Listed below are 12 crystals of space group P-4m2, each with its minimum optical phonon frequency, density and elastic constant C13, all calculated with SevenNet-0 as implemented in SevenNet.

| crystal | min. optical phonon at Γ (cm⁻¹) | density (g/cm³) | C13 (GPa) |
|---|---|---|---|
| ZrNbO4 | 101 | 6.0 | 60 |
| LuTaS4 | 76 | 6.7 | 73 |
| HfNbO4 | 75 | 8.3 | 72 |
| La2Ti3AuSi4 | 60 | 6.1 | 90 |
| TiNbO4 | 48 | 5.4 | 66 |
| LuTaSe4 | 45 | 8.0 | 46 |
| LaCeCd3Pb3 | 38 | 9.1 | 45 |
| CuSbTe2 | 35 | 5.5 | 41 |
| Zr2HfTiSe8 | 30 | 6.2 | 74 |
| Gd2AuSb4 | 28 | 8.7 | 54 |
| MnFeNi3Pd3 | 15 | 9.6 | 103 |
| Zr2HfNbO8 | 13 | 7.0 | 65 |

MnFeNi3Pd3 stands at the upper end of the range, with an elastic constant C13 of 103 GPa, and CuSbTe2 at the lower end, with 41 GPa. No clear relation between the density and the elastic constant C13 is evident in this table. In the series TiNbO4 66 GPa, ZrNbO4 60 GPa, HfNbO4 72 GPa, a single element is replaced by the next one down its group, but the elastic constant C13 neither rises nor falls consistently. Whether all of these crystals can actually be made is not something calculations of this kind reveal, and several exist only on paper.